# Crystals that contain silicon, calculated formation energy, longitudinal speed of sound, Grüneisen parameter and maximum zone-centre phonon frequency without LO shift

Calculated formation energy, longitudinal speed of sound, Grüneisen parameter and maximum zone-centre phonon frequency without LO shift of 16 crystals that contain silicon (PET-OMAD-S, UPET 0.3.1).

```
crystal,formation energy (eV/atom),longitudinal speed of sound (km/s),Grüneisen parameter at 300 K,"max. phonon at Γ, no LO shift (cm⁻¹)"
Si3Ge (Fmm2),0.1098,6.341,0.53,485.43
CaAl2Si2 (P-3m1),-0.3028,6.619,0.77,373.55
TaSi2 (P6_222),-0.5817,6.167,1.62,395.78
ZrPdSi (half-Heusler),-0.8109,5.540,1.92,272.02
ZrSi2 (Cmcm),-0.7634,7.088,1.50,436.54
SrCd2Si2 (I4/mmm),-0.2719,4.137,2.26,421.87
ZrPtSi (half-Heusler),-1.0618,4.998,1.50,269.08
TiSi2 (Cmcm),-0.6700,8.002,1.47,458.07
Si7Sn (P-43m),0.0693,6.660,0.37,476.18
Si7Ge (R3m),0.0042,7.401,0.39,497.62
ScSi (Cmcm),-0.9140,7.542,1.39,402.28
Si3Sn (Fmm2),0.1897,5.542,0.49,458.64
RuMoSi (half-Heusler),-0.2126,6.430,1.88,309.28
OsSi (CsCl type),-0.4074,5.699,2.39,256.55
SrAlSiH (P3m1),-0.4688,5.715,1.33,1178.80
HfSiSe (P4/nmm),-1.0871,4.894,1.51,331.68
```

Where the maximum zone-centre phonon frequency without LO shift is higher, the Grüneisen parameter is mostly smaller. SrCd2Si2 is an exception: its maximum zone-centre phonon frequency without LO shift is higher than that of ZrPtSi (421.87 cm⁻¹ against 269.08 cm⁻¹), yet its Grüneisen parameter is larger (2.26 against 1.50). OsSi has the largest Grüneisen parameter (2.39), Si7Sn the smallest Grüneisen parameter (0.37). Although TiSi2 and Si3Sn have almost equal maximum zone-centre phonon frequency without LO shift (458.07 cm⁻¹, 458.64 cm⁻¹), the Grüneisen parameter is 1.47 for TiSi2 and 0.49 for Si3Sn.